Minimum direct gap, electron affinity and surface energy across a set of films that contain lithium

Here we look at 10 films that contain lithium. For each one, the minimum direct gap, electron affinity and surface energy were computed with PBE, using ABINIT 10.8.3, and the results are collected in the table.

\begin{tabular}{lrrrrr}
\hline
crystal & crystal structure & film & minimum direct gap (eV) & electron affinity (eV) & surface energy (J/m²) \\
\hline
Li2NbBiO6(11-20) & R-3 & 7.9 Å & 0.929 & 6.12 & 0.9 \\
LiAgF2(100) & Pmn2\_1 & 7.8 Å & 1.743 & 4.69 & 0.3 \\
LiNbO3(11-20) & R3c & 10.4 Å & 3.149 & 3.55 & 0.9 \\
Li2PdH4(101) & I4/mmm & 7.4 Å & 2.132 & 3.54 & 0.2 \\
Li4AgCl5(100) & I4/mmm & 7.5 Å & 3.092 & 3.18 & 0.2 \\
LiPN2(110) & I-42d & 6.4 Å & 3.232 & 2.94 & 1.8 \\
Li2ZrO3(010) & C2/c & 13.6 Å & 2.972 & 2.49 & 2.2 \\
LiAlO2(001) & P4\_12\_12 & 9.4 Å & 3.799 & 2.49 & 1.6 \\
Li4SeS(11-20) & R-3m & 4.2 Å & 3.275 & 1.98 & 0.4 \\
LiH(110) & rock salt & 5.7 Å & 3.400 & 1.17 & 0.7 \\
\hline
\end{tabular}

Sort the rows by minimum direct gap and the electron affinity mostly drops as you go, so a larger minimum direct gap usually means a smaller electron affinity. The trend breaks for LiNbO3(11-20) and Li2ZrO3(010): LiNbO3(11-20) has a larger minimum direct gap (3.149 eV, against 2.972 eV for Li2ZrO3(010)), but the electron affinity of LiNbO3(11-20) is larger, at 3.55 eV against 2.49 eV. Of all the crystals listed, LiAlO2(001) has the largest minimum direct gap and Li2NbBiO6(11-20) the smallest minimum direct gap, with 3.799 eV and 0.929 eV.